### Calculated density, minimum direct gap, volume per atom and effective electron mass of crystals that contain nitrogen

The table below gives the density, minimum direct gap, volume per atom and effective electron mass of 11 crystals that contain nitrogen, all calculated with rev-vdW-DF2 in VASP.

```json
[
  {"crystal": "Hf3Si3N8", "structure": "R-3m", "density (g/cm³)": 8.044, "minimum direct gap (eV)": 1.859, "volume per atom (Å³)": 10.79, "electron mass (mₑ)": 0.50},
  {"crystal": "InAlN2", "structure": "P3m1", "density (g/cm³)": 5.752, "minimum direct gap (eV)": 0.605, "volume per atom (Å³)": 12.26, "electron mass (mₑ)": 0.12},
  {"crystal": "HgAsI2N", "structure": "Amm2", "density (g/cm³)": 5.641, "minimum direct gap (eV)": 1.243, "volume per atom (Å³)": 31.99, "electron mass (mₑ)": 0.79},
  {"crystal": "GaBN2", "structure": "Pmma", "density (g/cm³)": 3.794, "minimum direct gap (eV)": 2.240, "volume per atom (Å³)": 11.88, "electron mass (mₑ)": 0.48},
  {"crystal": "GaB3AsN3", "structure": "Cm", "density (g/cm³)": 3.745, "minimum direct gap (eV)": 0.424, "volume per atom (Å³)": 12.14, "electron mass (mₑ)": 0.80},
  {"crystal": "AlAsPN", "structure": "P3m1", "density (g/cm³)": 3.361, "minimum direct gap (eV)": 0.880, "volume per atom (Å³)": 18.15, "electron mass (mₑ)": 0.47},
  {"crystal": "AlB3AsN3", "structure": "Imm2", "density (g/cm³)": 3.104, "minimum direct gap (eV)": 2.085, "volume per atom (Å³)": 11.79, "electron mass (mₑ)": 0.57},
  {"crystal": "Al3B3AsN5", "structure": "Amm2", "density (g/cm³)": 3.030, "minimum direct gap (eV)": 0.810, "volume per atom (Å³)": 11.80, "electron mass (mₑ)": 0.40},
  {"crystal": "CuC2N3", "structure": "Cmcm", "density (g/cm³)": 2.673, "minimum direct gap (eV)": 2.360, "volume per atom (Å³)": 13.42, "electron mass (mₑ)": 0.38},
  {"crystal": "Al3B3PN5", "structure": "Amm2", "density (g/cm³)": 2.595, "minimum direct gap (eV)": 1.542, "volume per atom (Å³)": 11.43, "electron mass (mₑ)": 0.44},
  {"crystal": "Al4B4PN7", "structure": "Pmm2", "density (g/cm³)": 2.375, "minimum direct gap (eV)": 1.637, "volume per atom (Å³)": 12.25, "electron mass (mₑ)": 0.63}
]
```

I can't see any clear relation between density and effective electron mass in this table. Averaged over the 5 crystals that contain arsenic, the effective electron mass is 0.61 mₑ. For the others it is 0.42 mₑ.